**Strontium vacancies: outward shift of the neighbours, defect formation energy and maximum shift of a host atom**

This table holds calculated outward shift of the neighbours, defect formation energy and maximum shift of a host atom for 15 strontium vacancies. The method was PBE, and the program was Quantum ESPRESSO.

| crystal | crystal structure | defect | mean outward shift of neighbours (Å) | defect formation energy (eV) | max. shift of a host atom (Å) |
|---|---|---|---|---|---|
| BaSrF4 | R-3m | Sr vacancy, cell of 23 atoms | 0.26 | 13.4 | 0.3 |
| CsSrCl3 | Cmcm | Sr vacancy, cell of 29 atoms | 0.46 | 9.5 | 1.2 |
| BaSr2P2O8 | R-3m | Sr vacancy, cell of 25 atoms | 0.06 | 9.1 | 0.4 |
| SrTiO3 | I4/mcm | Sr vacancy, cell of 29 atoms | 0.05 | 8.4 | 0.2 |
| Sr2Ta2O7 | Fd-3m | Sr vacancy, cell of 43 atoms | 0.06 | 7.8 | 0.1 |
| SrCaCu2O4 | I4/mmm | Sr vacancy, cell of 31 atoms | 0.08 | 7.1 | 0.3 |
| SrI2 | fluorite | Sr vacancy, cell of 23 atoms | 0.11 | 6.4 | 0.1 |
| Sr2Co2O5 | P4/mmm | Sr vacancy, cell of 35 atoms | 0.06 | 6.0 | 0.2 |
| Sr3Ti2NbO9 | P4/mmm | Sr vacancy (site 2 of 2), cell of 29 atoms | 0.06 | 3.7 | 0.1 |
| SrPtSi | P2_13 | Sr vacancy, cell of 23 atoms | -0.02 | 3.1 | 0.1 |
| SrAl4 | I4/mmm | Sr vacancy, cell of 24 atoms | -0.02 | 2.6 | 0.1 |
| SrCu5 | P6/mmm | Sr vacancy, +3% biaxial strain in the (0001) plane, cell of 35 atoms | -0.02 | 2.4 | 0.3 |
| SrO | rock salt | Sr vacancy, cell of 31 atoms | 0.20 | 1.8 | 0.2 |
| Sr3Mg2Zr3 | P-4m2 | Sr vacancy (14-fold site), cell of 31 atoms | -0.04 | 0.4 | 0.5 |
| SrPd2 | cubic Laves | Sr vacancy, cell of 23 atoms | -0.07 | -0.2 | 0.5 |

Top of the range in defect formation energy: the Sr vacancy in BaSrF4, 13.4 eV. Bottom: the Sr vacancy in SrPd2, -0.2 eV. In most cases, where the outward shift of the neighbours is larger, the defect formation energy is higher. Not all pairs follow the trend. The Sr vacancy in SrO has a larger outward shift of the neighbours than the Sr vacancy in SrTiO3 (0.20 Å vs. 0.05 Å). Its defect formation energy is lower, though: 1.8 eV vs. 8.4 eV. Neutral defects only. The reference for exchanged atoms is the pure elements.